## Crystals that contain nitrogen: calculated band gaps

The table below lists the band gaps of 7 crystals that contain nitrogen, as calculated with WC in FLEUR. Structural relaxation was carried out in advance with PBEsol, not with the method used for the values reported here. The values of mean atomic mass were taken from the formulas and are not outputs of the calculations.

```
crystal            mean atomic mass (u)  band gap (eV)
Nb2MoCN2 (P-6m2)                   53.6          0.000
Hf2TiN3 (P-3m1)                    74.5          0.000
HfTaCN (P3m1)                      96.4          0.000
Sc3AlIn2N6 (P3m1)                  39.6          0.618
YSc2In3N6 (P3m1)                   50.6          1.244
AlGa2BN4 (P-42m)                   29.2          2.868
MgSiN2 (R-3m)                      20.1          4.282
```

A tendency is apparent: where the band gap is larger, the mean atomic mass is usually lower. One exception is YSc2In3N6, compared with Sc3AlIn2N6. Although the band gap of YSc2In3N6 is larger (1.244 eV against 0.618 eV), its mean atomic mass (50.6 u) is higher than that of Sc3AlIn2N6 (39.6 u).

Band gaps from WC are, as a rule, smaller than those measured.